### Computed outward shift of the neighbours and defect formation energy for point defects in crystals that contain germanium

The outward shift of the neighbours and defect formation energy in this table came from PET-OMat-S calculations run in UPET 0.3.1, one for each of the 6 point defects in crystals that contain germanium.

| crystal | crystal structure | defect | mean outward shift of neighbours (Å) | defect formation energy (eV) |
|---|---|---|---|---|
| SiGe2Pb | P3m1 | Pb vacancy (next to 4 Ge), cell of 31 atoms | −0.6 | 0.748 |
| Si5Ge5Pb2 | P3m1 | Si vacancy (site 5 of 5), cell of 35 atoms | −0.4 | −0.619 |
| Si3Ge | P-4m2 | Si vacancy (next to 4 Si), cell of 63 atoms | −0.4 | 3.375 |
| Si5Ge3 | R3m | Ge vacancy (site 1 of 3), cell of 31 atoms | −0.2 | 3.451 |
| Si5GeN8 | I-4 | Si vacancy (site 1 of 2), cell of 27 atoms | 0.1 | 10.096 |
| ZnCdGe2O6 | R3 | Ge vacancy (site 2 of 2), cell of 39 atoms | 0.4 | 9.222 |

The Si vacancy in Si5GeN8 stood out with the highest defect formation energy of the set, 10.096 eV, and the Si vacancy in Si5Ge5Pb2 with the lowest defect formation energy, −0.619 eV. On the whole, defect formation energy and outward shift of the neighbours moved together here. Where the defect formation energy was higher, the outward shift of the neighbours was mostly larger. One exception was the Pb vacancy in SiGe2Pb against the Si vacancy in Si5Ge5Pb2. The Pb vacancy in SiGe2Pb had the higher defect formation energy (0.748 eV against −0.619 eV), yet its outward shift of the neighbours was smaller, −0.6 Å against −0.4 Å. The defect energies were for neutral defects, with atoms exchanged with the pure elements.